### Work function and surface energy calculated for films with (110) faces that contain niobium

The table lists the work function and surface energy of 11 films with (110) faces that contain niobium, calculated with PBEsol in VASP.

\begin{tabular}{lrrrr}
\hline
crystal & crystal structure & film & work function (eV) & surface energy (J/m²) \\
\hline
TaNb(110) & CsCl type & 11.6 Å & 4.72 & 2.436 \\
NbN(110) & I4\_1md & 4.1 Å & 2.92 & 2.955 \\
NbAlNi2(110) & Heusler & 8.4 Å & 4.36 & 2.179 \\
NbWGe4(110) & C2/m & 12.4 Å & 4.85 & 1.854 \\
NbBiTe4(110) & Imma & 8.5 Å & 4.94 & 0.250 \\
Nb(110) & bcc & 18.5 Å & 4.63 & 2.280 \\
TiNbSi4(110) & F222 & 8.3 Å & 4.26 & 2.658 \\
NbVN2(110) & Cmc2\_1 & 11.8 Å & 2.95 & 3.290 \\
NbC(110) & rock salt & 9.4 Å & 3.90 & 3.333 \\
TaNb3(110) & Fm-3m & 11.6 Å & 4.69 & 2.388 \\
NbTe4(110) & P4/mcc & 13.8 Å & 4.03 & 0.288 \\
\hline
\end{tabular}

The work function and the surface energy tend to run in opposite directions: a larger work function usually comes with a lower surface energy. TaNb(110) does not follow this tendency: its work function is larger than that of NbTe4(110) (4.72 eV compared with 4.03 eV), yet its surface energy is higher (2.436 J/m² compared with 0.288 J/m²). In this set, NbBiTe4(110) has the lowest surface energy, 0.250 J/m², and NbC(110) the highest, 3.333 J/m².